Calculated outward shift of the neighbours, maximum shift of a host atom and defect formation energy for copper vacancies in crystals that contain oxygen

The table lists outward shift of the neighbours, maximum shift of a host atom and defect formation energy for 16 copper vacancies in crystals that contain oxygen. All values were calculated with PET-OMat-S in UPET.

```
crystal     crystal structure                                                                 defect  mean outward shift of neighbours (Å)  max. shift of a host atom (Å)  defect formation energy (eV)
Na3CuO2                  Ibam                                           Cu vacancy, cell of 23 atoms                                 0.428                           0.43                          1.30
Na2Cu2TeO6               C2/m                                           Cu vacancy, cell of 32 atoms                                 0.243                           0.38                          1.53
Ba2CuSeO2              P4/mmm                                           Cu vacancy, cell of 23 atoms                                 0.193                           0.19                          0.61
CuO                  P4_2/mmc  Cu vacancy, +1.5% biaxial strain in the (001) plane, cell of 31 atoms                                 0.173                           0.18                          1.34
In2CuO4                spinel                                           Cu vacancy, cell of 27 atoms                                 0.172                           0.18                          2.82
Cu7AgO4                  R-3m                             Cu vacancy (site 2 of 3), cell of 23 atoms                                 0.149                           0.15                          0.34
LaCu7O12                 Im-3                             Cu vacancy (6-fold site), cell of 39 atoms                                 0.124                           0.16                          3.46
Al2CuO4                  Imma                                           Cu vacancy, cell of 27 atoms                                 0.094                           0.16                          1.14
GaIn3Cu4O8              P-3m1                             Cu vacancy (site 2 of 2), cell of 47 atoms                                 0.094                           0.13                          0.96
InCuO2               P6_3/mmc                                           Cu vacancy, cell of 31 atoms                                 0.072                           0.07                          1.00
GaInCu2O4               P-3m1                                           Cu vacancy, cell of 31 atoms                                 0.072                           0.08                          0.87
AlInCu2O4               P-3m1                                           Cu vacancy, cell of 31 atoms                                 0.066                           0.09                          0.84
Ga3InCu4O8               P2/m                             Cu vacancy (site 1 of 2), cell of 31 atoms                                 0.060                           0.07                          0.88
GaCuO2                   R-3m                                           Cu vacancy, cell of 27 atoms                                 0.026                           0.07                          0.82
Cu5Ag3O4                 P2/m                             Cu vacancy (8-fold site), cell of 23 atoms                                -0.022                           0.10                          0.64
Cu2O                 P4_2/nnm  Cu vacancy, +0.8% biaxial strain in the (001) plane, cell of 23 atoms                                -0.158                           0.16                          0.35
```

The 4 crystals that contain gallium have a mean maximum shift of a host atom of 0.09 Å. The others average 0.19 Å. The maximum shift of a host atom and the outward shift of the neighbours tend to rise together. The tendency does not hold for the Cu vacancy in Cu2O and the Cu vacancy in InCuO2. The Cu vacancy in Cu2O has a larger maximum shift of a host atom (0.16 Å vs. 0.07 Å). Its outward shift of the neighbours is nonetheless smaller (-0.158 Å vs. 0.072 Å). The defects are neutral. Their energies are for atoms exchanged with the pure elements.